The table below lists the band gap on the k-point mesh and net spin moment per atom of 11 crystals of space group P-1, calculated with r2SCAN in VASP 6.6.1. Before these calculations, the structures had been relaxed with a different method, PBE+U. A gap below 0.1 eV counts as zero. You can get the mean atomic mass from the formula alone, without any calculation of the crystal.

```
crystal     mean atomic mass (u)  gap on the k-point mesh (eV)  net moment per atom (μB)
Li6FeB4O10                    14                          1.07                      0.19
Li2Mn2CrO7                    24                          0.84                      0.67
KNa3MnO4                      25                          0.96                      0.33
V2MnNiO6                      31                          0.00                      0.30
K4Mn3O6                       32                          0.25                      0.00
Ba2VNi2F12                    39                          0.66                      0.18
Ca2CrIrO6                     42                          0.00                      0.10
K6NiPbO5                      45                          1.34                      0.15
La4MgV3O12                    46                          0.00                      0.15
La4Ti2VO12                    47                          0.71                      0.05
Cs2K2Mn3O5                    49                          1.34                      0.00
```

There is a clear tendency in the table. Crystals whose net spin moment per atom is larger usually have a mean atomic mass that is lower. One pair that goes against it is La4MgV3O12 (net spin moment per atom 0.15 μB, mean atomic mass 46 u) and K4Mn3O6 (net spin moment per atom 0.00 μB, mean atomic mass 32 u). La4MgV3O12 has the larger net spin moment per atom, yet its mean atomic mass is higher.